Calculations with LDA in VASP 6.6.1 give the density, formation energy and mean nearest-neighbour distance shown here. The set holds 18 crystals that contain bismuth. The formula fixes the mean atomic mass. It is not an output of the calculations.

```
crystal      structure  density (g/cm³)  formation energy (eV/atom)  mean atomic mass (u)  mean nearest-neighbour distance (Å)
SmBi         rock salt              9.3                       -0.83                   180                                 3.18
MgSnBi2O6           R3              8.5                       -2.01                    66                                 2.09
AgBiO2            C2/m              8.4                       -0.97                    87                                 2.04
GaBiN2            P3m1              8.3                        0.07                    77                                 2.03
Pb2Bi2Se5        P-3m1              8.2                       -0.45                   136                                 2.94
Ba2TaBiO6        Fm-3m              8.2                       -2.90                    76                                 2.21
BiClO           P4/nmm              8.1                       -1.57                    87                                 2.54
GaInBi2O6        P-3m1              8.1                       -1.36                    70                                 2.20
Ag2BiSbO6           R3              8.0                       -1.06                    64                                 2.07
Bi2SbS3          P-3m1              7.6                       -0.21                   106                                 2.87
BiPTe2Se           R3m              7.2                       -0.06                   115                                 2.85
LaY2BiSe4       P4/mmm              6.9                       -1.43                   105                                 2.93
Ga5InBi3As3       P3m1              6.7                       -0.04                   110                                 2.55
ScGeBiTe4        I-4m2              6.6                       -0.41                   120                                 2.89
LiBiSe2           P4mm              6.6                       -0.66                    93                                 2.67
NaBiSe2       I4_1/amd              6.5                       -0.70                    97                                 2.90
Cd3BiAs2P        P-6m2              6.0                        0.17                   104                                 2.59
Ba2Sr2BiSb        Imm2              5.6                       -0.85                   130                                 3.43
```

Mean nearest-neighbour distance spans from 2.03 Å for GaBiN2 to 3.43 Å for Ba2Sr2BiSb. So Ba2Sr2BiSb has the largest mean nearest-neighbour distance and GaBiN2 the smallest mean nearest-neighbour distance. Mean nearest-neighbour distance and mean atomic mass tend to move together. Where the mean nearest-neighbour distance is larger, the mean atomic mass is mostly higher. One exception is NaBiSe2 compared with Ga5InBi3As3. The mean nearest-neighbour distance of NaBiSe2 is larger (2.90 Å against 2.55 Å). Its mean atomic mass, 97 u, is still lower than the 110 u of Ga5InBi3As3. With LDA, volumes tend to be slightly too small. The densities are then slightly too high.